We calculate the band gaps of 6 crystals of space group P2_1/c with RPBE, using Quantum ESPRESSO 7.5, and collect the results in the table below. You start from structures that were already relaxed with PBEsol. Note the difference in origin: the calculations give the other values, while the formula gives the mean atomic mass.

| crystal | band gap (eV) | mean atomic mass (u) |
|---|---|---|
| CuTe2I | 0.81 | 111 |
| HfO2 | 4.28 | 70 |
| SrLa2SnO6 | 2.04 | 58 |
| ZrO2 | 3.73 | 41 |
| NbNO | 1.66 | 41 |
| NaBS2 | 2.11 | 24 |

The band gap and the mean atomic mass show no clear relation in this table. Of all entries, HfO2 shows the largest band gap (4.28 eV) and CuTe2I the smallest (0.81 eV).